Formation energy and volume per atom for crystals that contain zinc

The formation energy and volume per atom given here for 10 crystals that contain zinc come from PBEsol calculations in VASP 6.6.1. The formula, not the calculation, gives the mean atomic mass.

```
crystal      structure  formation energy (eV/atom)  volume per atom (Å³)  mean atomic mass (u)
MgZnBiI           P3m1                     −0.1617                 35.47                   106
Zn3Sn2Te4Se         Cm                     −0.2234                 28.94                   102
CaZn2Pb2        P4/nmm                     −0.1292                 24.97                   117
KLiZnS2          I-4m2                     −1.1456                 19.97                    35
ZnCu3S4          P-43m                     −0.3349                 17.45                    48
ZrZn2Cu3         P-3m1                     −0.1261                 14.07                    69
MgZn2CdO4          R3m                     −1.6387                 12.84                    41
Zn3CuO4           Imm2                     −1.1615                 11.22                    40
Mg3ZnF8           C2/m                     −3.2510                 11.09                    24
Zn3Al2O6           R3m                     −2.1687                 10.51                    31
```

A higher formation energy tends to go with a higher mean atomic mass. Against this, KLiZnS2 has a higher formation energy than MgZn2CdO4 (−1.1456 eV/atom against −1.6387 eV/atom) but a lower mean atomic mass (35 u against 41 u). The same reversal holds for ZrZn2Cu3 relative to MgZnBiI: a higher formation energy (−0.1261 eV/atom against −0.1617 eV/atom) together with a lower mean atomic mass (69 u against 106 u). The formation energy is highest for ZrZn2Cu3 and lowest for Mg3ZnF8, at −0.1261 eV/atom and −3.2510 eV/atom. Mean formation energy: −1.6838 eV/atom for the 3 crystals that contain magnesium, −0.7556 eV/atom for the rest.